Results for crystals that contain oxygen: mean nearest-neighbour distance and maximum zone-centre phonon frequency without LO shift

The table below contains 19 crystals that contain oxygen, together with their mean nearest-neighbour distance and maximum zone-centre phonon frequency without LO shift as calculated in UPET 0.3.1 with PET-OMat-S. The mean atomic mass is given by the formula of each crystal and does not come from the calculations.

```
crystal            structure  mean nearest-neighbour distance (Å)  max. phonon at Γ, no LO shift (cm⁻¹)  mean atomic mass (u)
ZrTiO4                  P2/c                                 1.97                                777.75                    34
SrMgZrVO6              F-43m                                 2.12                                842.75                    35
SrZrVPbO6              F-43m                                 2.15                                801.28                    53
MgSc4NiO8              F-43m                                 2.07                                604.76                    28
Ta2NiO6                  P-1                                 1.86                                939.80                    57
ZrNb2SiO8               Pmm2                                 1.98                                669.02                    36
BaCaHf2O6             P4/mmm                                 2.24                                806.17                    63
BaSrMn2O6              P-6m2                                 2.11                                651.59                    43
SiGeO4                  P2_1                                 1.67                               1135.46                    27
Na2HgO2               I4/mmm                                 2.15                                611.53                    56
ZnO2                    Pa-3                                 1.71                                845.88                    32
BaHfFe2O6                R32                                 2.04                                686.51                    52
WGe3Pb3O12                R3                                 1.88                                827.88                    64
NbPbO3      cubic perovskite                                 2.22                                518.49                    70
BaNiSeO                 Cmcm                                 2.34                                570.62                    73
Li2IrO3                 C2/m                                 1.88                                859.00                    42
LaVSO2                P4/mmm                                 2.26                                469.83                    51
ScOF                    R-3m                                 2.18                                519.58                    27
Na6WPbO8                  P2                                 2.14                                730.96                    41
```

The highest maximum zone-centre phonon frequency without LO shift in the table belongs to SiGeO4, at 1135.46 cm⁻¹, and the lowest to LaVSO2, at 469.83 cm⁻¹. In most cases, the crystals with a larger mean nearest-neighbour distance are those with a lower maximum zone-centre phonon frequency without LO shift. An exception is found in BaCaHf2O6 and MgSc4NiO8: although the mean nearest-neighbour distance of BaCaHf2O6 is larger (2.24 Å against 2.07 Å), its maximum zone-centre phonon frequency without LO shift is higher than that of MgSc4NiO8 (806.17 cm⁻¹ against 604.76 cm⁻¹). The tendency is also not followed by SrMgZrVO6 relative to ZrTiO4. At 2.12 Å, the mean nearest-neighbour distance of SrMgZrVO6 is larger than that of ZrTiO4 (1.97 Å), whereas the maximum zone-centre phonon frequency without LO shift of SrMgZrVO6, at 842.75 cm⁻¹, is higher than that of ZrTiO4, at 777.75 cm⁻¹. For BaCaHf2O6 and NbPbO3, the mean nearest-neighbour distance is nearly equal (2.24 Å and 2.22 Å), while the maximum zone-centre phonon frequency without LO shift differs markedly (806.17 cm⁻¹ and 518.49 cm⁻¹).